Point defects in crystals that contain oxygen: substitution energy, maximum atomic spin moment and gap between filled and empty levels

We use VASP 6.6.1 with r2SCAN to calculate the substitution energy, maximum atomic spin moment and gap between filled and empty levels of 10 point defects in crystals that contain oxygen. The table shows the results.

| crystal | crystal structure | defect | substitution energy (eV) | max. spin moment of an atom (μB) | gap between filled and empty levels (eV) |
|---|---|---|---|---|---|
| ThO2 | fluorite | H-doped, cell of 24 atoms | 6.561 | 0.1 | 0.000 |
| Na3BiO4 | P2/c | Ag-doped, cell of 32 atoms | 2.994 | 0.0 | 0.000 |
| ZrO2 | P4_2/nmc | Y-doped, cell of 24 atoms | 2.463 | 0.1 | 0.000 |
| Sc2Si2O7 | Fd-3m | Cd-doped, cell of 44 atoms | 8.374 | 0.1 | 0.000 |
| BaO2 | I4/mmm | B-doped, cell of 24 atoms | 3.114 | 0.2 | 0.018 |
| MgZnO2 | P3m1 | Ag-doped, cell of 36 atoms | 6.844 | 0.4 | 0.097 |
| SrSc2O4 | Cmcm | K-doped, cell of 42 atoms | 4.748 | 0.3 | 0.114 |
| Mg2ZnO3 | P-3m1 | Ag-doped, cell of 24 atoms | 3.934 | 0.5 | 0.487 |
| La2O3 | P-3m1 | Pb-doped, cell of 45 atoms | 7.256 | 0.2 | 0.531 |
| Zr2HfTiO8 | I-4 | V-doped, cell of 48 atoms | 2.303 | 1.0 | 0.605 |

Most crystals follow one pattern here: the larger the gap between filled and empty levels, the larger the maximum atomic spin moment. Pb-doped La2O3 does not follow this trend. Its gap between filled and empty levels is larger than that of Ag-doped MgZnO2 (0.531 eV against 0.097 eV), but its maximum atomic spin moment is smaller (0.2 μB against 0.4 μB).

All defects here are neutral. Their energies refer to atoms exchanged with the pure elements.